The following table holds calculated electron affinity, band gap and ionisation energy for 16 films with (100) faces. SIESTA was used with PBEsol for all of them. The atomic positions and cells had already been relaxed with PBE.

```
crystal           crystal structure                    film  electron affinity (eV)  band gap (eV)  ionisation energy (eV)
CdPb2As2(100)                Cmc2_1                   6.7 Å                     3.8           0.19                   3.983
Si3Ge(100)                       C2         6.8 Å, H-capped                     3.7           0.58                   4.298
LiP5(100)                    Pna2_1                  10.5 Å                     3.7           0.58                   4.317
Al2GaIn2Sb5(100)               Imm2                   6.8 Å                     4.4           0.27                   4.711
ZrHfO4(100)                    Pmmn                   5.4 Å                     2.1           2.60                   4.718
KLaHf2O6(100)                  Imm2                   5.9 Å                     1.6           3.60                   5.160
Si2C(100)                      Imm2                   9.7 Å                     4.8           0.47                   5.268
Al5SbAsP3(100)                    –  8 Å, Sb at the surface                     4.1           1.16                   5.274
MgBe2Pb2S5(100)                C2/m                  19.3 Å                     5.0           0.38                   5.391
KLi2PS4(100)                  I-42m                  16.3 Å                     3.3           2.38                   5.653
Sr2HfSnO6(100)                 I4/m                   8.7 Å                     3.4           2.36                   5.732
ZrTiO4(100)                    C2/m                  15.4 Å                     4.0           1.86                   5.851
Li3AgBrCl3(100)                I4mm                  10.3 Å                     3.1           2.79                   5.905
TaNbO5(100)                  Pmn2_1                   5.8 Å                     3.9           2.14                   6.034
ZrGeO4(100)                   I-4m2                   5.8 Å                     3.9           2.42                   6.364
ZrO2(100)                    Pca2_1                  10.6 Å                     3.3           3.64                   6.992
```

The band gap and the electron affinity tend to move in opposite directions. There may be exceptions. Not every pair follows the trend. For Al5SbAsP3(100), the band gap is 1.16 eV and the electron affinity is 4.1 eV. For CdPb2As2(100), they are 0.19 eV and 3.8 eV. So Al5SbAsP3(100) has the larger band gap but the larger electron affinity. Split the table into two groups. The 3 crystals that contain hafnium have a mean electron affinity of 2.4 eV. The rest have a mean of 3.9 eV. A similar band gap does not mean a similar electron affinity. KLaHf2O6(100) and ZrO2(100) show this. Their band gaps are 3.60 eV and 3.64 eV, their electron affinities 1.6 eV and 3.3 eV. No crystal in the table has an electron affinity above that of MgBe2Pb2S5(100), which is 5.0 eV. No crystal has one below that of KLaHf2O6(100), which is 1.6 eV.